Values of density and mean nearest-neighbour distance for a set of crystals that contain beryllium

Calculated values of the density and mean nearest-neighbour distance for 9 crystals that contain beryllium are summarized below. The calculations used PET-OMat-S as implemented in UPET. Unlike the other columns, the mean atomic mass needs no calculation. The formula gives it.

| crystal | density (g/cm³) | mean nearest-neighbour distance (Å) | mean atomic mass (u) |
|---|---|---|---|
| BeTe (NiAs type) | 5.798 | 2.6955 | 68 |
| Be2Os (P6_3/mmc) | 11.850 | 2.2783 | 69 |
| TaBe12 (I4/mmm) | 4.274 | 2.1624 | 22 |
| BeGeAs2 (R3m) | 4.712 | 2.3250 | 58 |
| Mg2BeCd2HgTe6 (Pm) | 5.202 | 2.7081 | 104 |
| MnZnBe4 (F-43m) | 4.521 | 2.2711 | 26 |
| Be4TeSe3 (P-43m) | 4.454 | 2.2836 | 50 |
| BeCdSeS (Cm) | 4.527 | 2.2656 | 58 |
| Be2SeS (P-4m2) | 3.372 | 2.1578 | 32 |

The mean atomic mass and the density tend to rise together in this table. A crystal with a higher mean atomic mass will most often have a higher density. A few may break the pattern. Not every pair follows the trend. For Mg2BeCd2HgTe6 the mean atomic mass is 104 u and the density is 5.202 g/cm³. For BeTe they are 68 u and 5.798 g/cm³. So Mg2BeCd2HgTe6 has the higher mean atomic mass, but its density is lower. Compare Mg2BeCd2HgTe6 and BeTe. The atoms of Mg2BeCd2HgTe6 are heavier, yet Mg2BeCd2HgTe6 is less dense. The volume per atom settles it: 33.215 Å³ for Mg2BeCd2HgTe6, 19.564 Å³ for BeTe. Which crystal has the highest density? It is Be2Os, at 11.850 g/cm³. The lowest belongs to Be2SeS, at 3.372 g/cm³. Compare BeTe and Be2Os. Their mean atomic mass is nearly the same: 68 u and 69 u. Their density is clearly not: 5.798 g/cm³ and 11.850 g/cm³.